### Linear thermal expansion coefficient at 300 K, Poisson's ratio and Grüneisen parameter of crystals with the Heusler structure

We calculated linear thermal expansion coefficient at 300 K, Poisson's ratio and Grüneisen parameter for 15 crystals with the Heusler structure. All values come from PBEsol calculations carried out in VASP.

| crystal | linear thermal expansion at 300 K (×10⁻⁶/K) | Poisson's ratio | Grüneisen parameter at 300 K |
|---|---|---|---|
| LuPd2Sn | 16 | 0.389 | 2.8 |
| TiInAu2 | 15 | 0.420 | 2.8 |
| LiAg2Si | 21 | 0.319 | 2.3 |
| NbAlNi2 | 11 | 0.369 | 2.2 |
| YAlAg2 | 16 | 0.398 | 2.2 |
| ZrZnAg2 | 14 | 0.401 | 2.2 |
| YInCu2 | 16 | 0.308 | 2.0 |
| ScInCu2 | 15 | 0.299 | 1.9 |
| TaGaRu2 | 6 | 0.291 | 1.9 |
| Sc2NiPd | 13 | 0.337 | 1.9 |
| LiAl2Pt | 12 | 0.282 | 1.8 |
| V2RuW | 6 | 0.301 | 1.7 |
| LiCo2Ge | 11 | 0.248 | 1.7 |
| LiAl2Ir | 10 | 0.298 | 1.7 |
| Y2ZnCu | 13 | 0.293 | 1.4 |

As a rule, though not without exceptions, the Poisson's ratio is higher for crystals whose Grüneisen parameter is larger. A departure from this pattern is seen for TaGaRu2 and V2RuW. Their Grüneisen parameters are 1.9 and 1.7, so TaGaRu2 has the larger Grüneisen parameter, but the Poisson's ratios are 0.291 and 0.301, so the Poisson's ratio of TaGaRu2 is lower. Of all the entries, TiInAu2 reaches the highest Poisson's ratio and LiCo2Ge the lowest, with 0.420 and 0.248 respectively.